Crystals of space group R-3 and their calculated maximum zone-centre phonon frequency without LO shift and formation energy

Let's start with the table. It holds the maximum zone-centre phonon frequency without LO shift and formation energy of 16 crystals of space group R-3, all computed with MACE-MPA-0 in MACE 0.3.16.

```
crystal     max. phonon at Γ, no LO shift (cm⁻¹)  formation energy (eV/atom)
CdCuC2O6                                  1322.7                       -1.33
Bi2TeO6                                    673.2                       -1.29
Ni6Pd                                      242.8                        0.03
TaPb2BiO6                                  695.0                       -1.90
Li16Ta2P8O                                 430.2                       -0.83
La2CoNiSe6                                 166.8                       -1.03
AlGaS3                                     353.2                       -0.74
V2Te3                                      182.8                       -0.33
ZrTeH2O6                                  1249.0                       -1.60
ZnSnCl6                                    307.3                       -1.02
TlCuC2O6                                  1296.1                       -1.19
TiGeO3                                     654.5                       -2.43
La2MgHfO6                                  684.8                       -3.51
La2CoNiTe6                                 161.9                       -0.79
AlCuC2O6                                  1355.2                       -1.67
GeSn3O8                                    637.0                       -1.68
```

In general, a higher formation energy comes with a lower maximum zone-centre phonon frequency without LO shift in this table, with some exceptions. Not every pair fits. For CdCuC2O6 the formation energy is -1.33 eV/atom and for TiGeO3 it is -2.43 eV/atom, so CdCuC2O6 is ahead there. Its maximum zone-centre phonon frequency without LO shift, however, is higher: 1322.7 cm⁻¹ for CdCuC2O6, 654.5 cm⁻¹ for TiGeO3. The same thing happens with TlCuC2O6 and GeSn3O8. TlCuC2O6 has a higher formation energy than GeSn3O8 (-1.19 eV/atom versus -1.68 eV/atom), and still its maximum zone-centre phonon frequency without LO shift is higher, 1296.1 cm⁻¹ compared with 637.0 cm⁻¹. AlCuC2O6 and GeSn3O8 have nearly the same formation energy, -1.67 eV/atom and -1.68 eV/atom, but their maximum zone-centre phonon frequency without LO shift differs clearly: 1355.2 cm⁻¹ against 637.0 cm⁻¹.